The table below lists the minimum optical phonon frequency, volume per atom and maximum zone-centre phonon frequency without LO shift of 9 crystals that contain palladium, which I calculated with PET-OMat-S in UPET.

\begin{tabular}{lrrrr}
\hline
crystal & structure & min. optical phonon at Γ (cm⁻¹) & volume per atom (Å³) & max. phonon at Γ, no LO shift (cm⁻¹) \\
\hline
Fe2Co2NiPd3 & P2/m & 39.37 & 12.97 & 267.45 \\
Ag3Au2PdSn2 & Pm & 37.11 & 18.92 & 148.45 \\
Fe2PdPt & P3m1 & -69.26 & 13.97 & 245.26 \\
Ni3PdSi4 & P2\_1/m & 96.83 & 12.86 & 415.25 \\
Pd7IrSi6Ge2 & Pm & 61.42 & 15.38 & 373.46 \\
Al3CdPd2 & Fmm2 & 76.53 & 17.42 & 312.07 \\
Ni3Pd3Si2Ge & Pm & 88.69 & 13.19 & 391.01 \\
CoPdB & Ima2 & -111.31 & 10.41 & 460.94 \\
Co3PdB2 & Fmm2 & -59.54 & 9.54 & 492.90 \\
\hline
\end{tabular}

The data show an inverse link between volume per atom and maximum zone-centre phonon frequency without LO shift, although some crystals may not follow it. One exception is Pd7IrSi6Ge2: its volume per atom is larger than that of Fe2Co2NiPd3 (15.38 Å³ against 12.97 Å³), yet its maximum zone-centre phonon frequency without LO shift is higher (373.46 cm⁻¹ against 267.45 cm⁻¹). Averaged over the 3 crystals that contain cobalt, the volume per atom is 10.97 Å³, against 15.29 Å³ for the rest. Ag3Au2PdSn2 has the largest volume per atom in the table, at 18.92 Å³, and Co3PdB2 the smallest volume per atom, at 9.54 Å³. A close match in volume per atom does not mean a close match in maximum zone-centre phonon frequency without LO shift. Fe2Co2NiPd3 (12.97 Å³) and Ni3PdSi4 (12.86 Å³) show this, with maximum zone-centre phonon frequencies without LO shift of 267.45 cm⁻¹ and 415.25 cm⁻¹.

In the phonon table below, I list imaginary frequencies as negative numbers. Any negative entry means the structure is not stable in this form.